In this section we turn to 9 crystals of space group Pmmm that contain iridium, whose bulk modulus, lattice parameter a and Young's modulus were calculated with PET-OMat-S using UPET 0.3.1 and are set out in the table below.

```
crystal     bulk modulus (GPa)  a (Å)  Young's modulus (GPa)
NbVIr2O8                227.16  3.151                 226.17
Sc4AlInIr2               99.24  3.231                 110.41
AlNiCuIr                194.25  3.042                 186.73
HfNbVIrO8               212.90  3.173                 226.77
Al4CoNi2Ir              174.53  2.943                 198.41
Al4NiCu2Ir              148.28  2.956                 138.29
Mn2CuIr                 173.44  2.695                 233.09
Ni2CuIr                 202.11  2.613                 230.40
TiIrSi2                 175.94  3.529                  94.61
```

The Young's modulus and the lattice parameter a tend to run in opposite directions: where the Young's modulus is higher, the lattice parameter a is mostly smaller. Compare HfNbVIrO8 and Al4NiCu2Ir. Although the Young's modulus of HfNbVIrO8 is higher (226.77 GPa against 138.29 GPa), its lattice parameter a (3.173 Å) is larger than the 2.956 Å of Al4NiCu2Ir.